The density and volume per atom shown for these 10 crystals that contain nitrogen are calculated values, obtained with r2SCAN in the unnamed code.

| crystal | structure | density (g/cm³) | volume per atom (Å³) |
|---|---|---|---|
| YN | rock salt | 5.826 | 14.667 |
| ZrTaCN | R3m | 10.619 | 11.658 |
| Ga3AlN4 | R3m | 5.446 | 11.137 |
| Nb5C2N3 | P-6m2 | 7.930 | 11.110 |
| HfTaN2 | Amm2 | 14.534 | 11.067 |
| TaNb4CN4 | P3m1 | 9.402 | 10.961 |
| ZrTiN2 | P2/m | 6.415 | 10.815 |
| Si3Ge3N8 | C2 | 4.733 | 10.380 |
| Si2Ge3SnN8 | R-3m | 6.067 | 9.869 |
| TiMo2N3 | P-3m1 | 7.924 | 9.842 |

At the top stands YN, whose volume per atom of 14.667 Å³ is the largest in the table. At the other end lies TiMo2N3, at 9.842 Å³. No clear link between volume per atom and density emerges from these rows.

Density follows from two numbers: the mean atomic mass and the volume per atom. Dividing the first, in u, by the second, in Å³, and multiplying by 1.6605 yields g/cm³. The volume per atom of Ga3AlN4 is 11.137 Å³, almost that of HfTaN2, 11.067 Å³. Their densities, 5.446 g/cm³ and 14.534 g/cm³, are clearly apart.